Shear modulus, bulk modulus and minimum direct gap across crystals that contain rubidium

Calculated shear modulus, bulk modulus and minimum direct gap for 6 crystals that contain rubidium follow. Method: rev-vdW-DF2, program: CP2K 2026.2.

```
crystal               shear modulus (GPa)  bulk modulus (GPa)  minimum direct gap (eV)
Rb2Ca2BrCl5 (Cmmm)                  14.01               25.80                      4.5
Rb2Sr2I3Cl3 (Pmmm)                   8.37               18.46                      3.5
Rb2O (antifluorite)                  9.72               26.07                      2.0
Rb2Te (antifluorite)                 5.77               12.65                      1.9
RbF (rock salt)                     15.05               28.49                      5.6
RbH (rock salt)                      9.71               12.46                      2.9
```

As a rule, the shear modulus is higher in crystals whose minimum direct gap is larger. An exception: Rb2Sr2I3Cl3 has a larger minimum direct gap than Rb2O (3.5 eV, 2.0 eV), while its shear modulus of 8.37 GPa is lower than the 9.72 GPa of Rb2O. Of all entries, RbF shows the largest minimum direct gap (5.6 eV) and Rb2Te the smallest (1.9 eV).